Computed minimum direct gap, volume per atom and density of crystals that contain phosphorus

Calculations with r2SCAN in GPAW 26.7.0 supply the minimum direct gap, volume per atom and density of 12 crystals that contain phosphorus, and the table collects the results.

\begin{tabular}{lrrr}
\hline
crystal & minimum direct gap (eV) & volume per atom (Å³) & density (g/cm³) \\
\hline
B3As2P (Imm2) & 2.051 & 12.99 & 4.54 \\
Ga3AsP2 (P3m1) & 1.688 & 21.31 & 4.49 \\
Al2InP2N (I-4m2) & 0.692 & 17.85 & 3.79 \\
Ga2AsP (R3m) & 1.450 & 21.69 & 4.70 \\
ZnCdGe2P4 (I-4) & 1.417 & 21.16 & 4.38 \\
B6P (R-3m) & 2.744 & 8.71 & 2.61 \\
AlP (zinc blende) & 3.892 & 20.58 & 2.34 \\
BPO4 (I-4) & 8.479 & 10.51 & 2.78 \\
Al2GaAsP2 (Imm2) & 1.937 & 21.33 & 3.38 \\
Ga4InP5 (I-4) & 1.969 & 21.49 & 4.24 \\
Ga4Sb2AsP (Pm) & 0.556 & 24.98 & 5.22 \\
Ga3As2P (Imm2) & 1.359 & 22.08 & 4.89 \\
\hline
\end{tabular}

Of all the crystals in the table, BPO4 has the largest minimum direct gap, at 8.479 eV, whereas Ga4Sb2AsP has the smallest minimum direct gap, at 0.556 eV. On the whole, the minimum direct gap and the density move in opposite directions: where the minimum direct gap is larger, the density is mostly lower, with some exceptions. B3As2P and Al2InP2N run against this tendency. B3As2P has the larger minimum direct gap (2.051 eV against 0.692 eV), while its density of 4.54 g/cm³ is higher than the 3.79 g/cm³ of Al2InP2N.